Calculations with PBE+D3(BJ) in VASP 6.6.1 provided the gap between filled and empty levels, outward shift of the neighbours and defect formation energy of 10 point defects in crystals that contain tungsten, which are listed in the table below.

| crystal | crystal structure | defect | gap between filled and empty levels (eV) | mean outward shift of neighbours (Å) | defect formation energy (eV) |
|---|---|---|---|---|---|
| W2SeS3 | P3m1 | Se-on-W antisite (next to 3 S and 3 Se), cell of 24 atoms | 0.00 | 0.07 | 5.73 |
| WMoSe4 | P-6m2 | Mo vacancy, −1.2% biaxial strain in the (0001) plane, cell of 23 atoms | 0.00 | -0.08 | 5.19 |
| W4Se5S3 | P3m1 | Se-on-W antisite (site 3 of 4), cell of 36 atoms | 0.00 | 0.13 | 4.94 |
| WMoTeSe3 | P3m1 | W vacancy (next to 6 Se), cell of 35 atoms | 0.00 | 0.01 | 4.81 |
| WMoSeS3 | P3m1 | S vacancy (site 3 of 6), cell of 35 atoms | 0.13 | -0.03 | 3.53 |
| W2Mo2TeSe7 | Pm | Se vacancy (site 7 of 7), cell of 23 atoms | 0.18 | -0.04 | 3.28 |
| W3MoSe8 | P-6m2 | Se vacancy (site 3 of 4), cell of 35 atoms | 0.66 | -0.08 | 3.16 |
| WSeS | P-6m2 | Se vacancy, cell of 23 atoms | 0.69 | -0.08 | 2.85 |
| W2Mo2Se3S5 | P3m1 | Se-on-S antisite (site 3 of 5), cell of 36 atoms | 0.64 | 0.04 | 0.56 |
| W3MoSe7S | P3m1 | S-on-Se antisite (site 7 of 7), cell of 36 atoms | 0.77 | -0.04 | -0.50 |

The defect formation energy ranges from -0.50 eV for the S-on-Se antisite in W3MoSe7S to 5.73 eV for the Se-on-W antisite in W2SeS3. In general, a larger gap between filled and empty levels goes with a lower defect formation energy, although the trend is not strict. One counterexample is the Se vacancy in W3MoSe8, whose gap between filled and empty levels of 0.66 eV is larger than that of the Se-on-S antisite in W2Mo2Se3S5 (0.64 eV). Its defect formation energy of 3.16 eV is nevertheless higher than the 0.56 eV found for the Se-on-S antisite in W2Mo2Se3S5. The defect energies are for neutral defects, with atoms exchanged against the pure elements.